**Longitudinal speed of sound, Debye temperature, lattice parameter a and elastic constant C33 across crystals of space group P3m1 that contain carbon**

Below are longitudinal speed of sound, Debye temperature, lattice parameter a and elastic constant C33 of 10 crystals of space group P3m1 that contain carbon, calculated with PET-OMAD-S using UPET 0.3.1.

```
crystal       longitudinal speed of sound (km/s)  elastic Debye temperature (K)   a (Å)  C33 (GPa)
Ti2NbCN2                                    8.66                         772.96  3.0337        443
NbMo2CN2                                    7.86                         668.38  2.8936        648
Zr3Hf3Al6C10                                7.52                         664.54  3.3217        350
Si7C                                        8.38                         607.62  3.6279        245
TiNb3Si2C6                                  7.47                         520.25  3.2649        340
VWSi2C4                                     7.12                         519.25  3.1027        418
HfMoPC                                      6.15                         486.57  3.1174        445
NbSiGeC                                     5.97                         405.55  3.6759        236
Zr2Ta2CN                                    5.15                         369.03  3.1620        328
GeSn2C                                      4.30                         269.61  3.8608        150
```

GeSn2C has the largest lattice parameter a (3.8608 Å), NbMo2CN2 the smallest (2.8936 Å). A larger lattice parameter a usually goes with a lower elastic constant C33.

One exception is Zr3Hf3Al6C10. Its lattice parameter a is larger than that of Zr2Ta2CN (3.3217 Å vs 3.1620 Å), but its elastic constant C33 is higher (350 GPa vs 328 GPa). Mean lattice parameter a: 3.0298 Å for the 3 crystals that contain nitrogen, 3.4245 Å for the others.